# Crystals of space group Fd-3m: maximum zone-centre phonon frequency without LO shift and band gap

The table below lists maximum zone-centre phonon frequency without LO shift and band gap for 6 crystals of space group Fd-3m. All values were calculated with PBEsol in the unnamed plane-wave code.

| crystal | max. phonon at Γ, no LO shift (cm⁻¹) | band gap (eV) |
|---|---|---|
| Co3S4 | 441.10 | 0.0 |
| TiO2 | 991.19 | 3.3 |
| TiTe2 | 254.74 | 0.0 |
| Sr2NF | 452.52 | 1.4 |
| Hf3N4 | 805.36 | 0.8 |
| Ga3Te4 | 181.70 | 0.0 |

Crystals with a larger band gap mostly have a higher maximum zone-centre phonon frequency without LO shift as well. It is a tendency, not a strict rule. Sr2NF is one case that doesn't fit. Its band gap of 1.4 eV is larger than the 0.8 eV of Hf3N4. Its maximum zone-centre phonon frequency without LO shift of 452.52 cm⁻¹ is lower than the 805.36 cm⁻¹ of Hf3N4. The band gaps here are from PBEsol. Those are usually smaller than what is measured.